Computed elastic constant C13, Poisson's ratio, elastic constant C12 and elastic constant C44 for crystals of space group P-6m2

Listed below are the elastic constant C13, Poisson's ratio, elastic constant C12 and elastic constant C44 of 10 crystals of space group P-6m2. All values were calculated with PET-OMat-S+D3(BJ) in UPET.

```
crystal    C13 (GPa)  Poisson's ratio  C12 (GPa)  C44 (GPa)
GaInSe2           11            0.269         23          8
AlInTe2           12            0.264         21         11
GaTlTeSe          12            0.263         20         11
CsZnSb             6            0.213         19         11
CsZnP              9            0.259         31         11
Ga2TeS             4            0.202         21         12
CsZnAs            10            0.249         28         12
WMo3Se2S6         14            0.240         53         15
WMoTe2Se2         18            0.238         45         20
LaLuO3            50            0.360         98         22
```

Crystals with a higher elastic constant C12 tend to have a higher elastic constant C44. Against this tendency, CsZnP has a higher elastic constant C12 than Ga2TeS (31 GPa and 21 GPa) and still a lower elastic constant C44 (11 GPa and 12 GPa). For the 3 crystals that contain gallium, the mean elastic constant C44 is 10 GPa, compared with 15 GPa for the rest.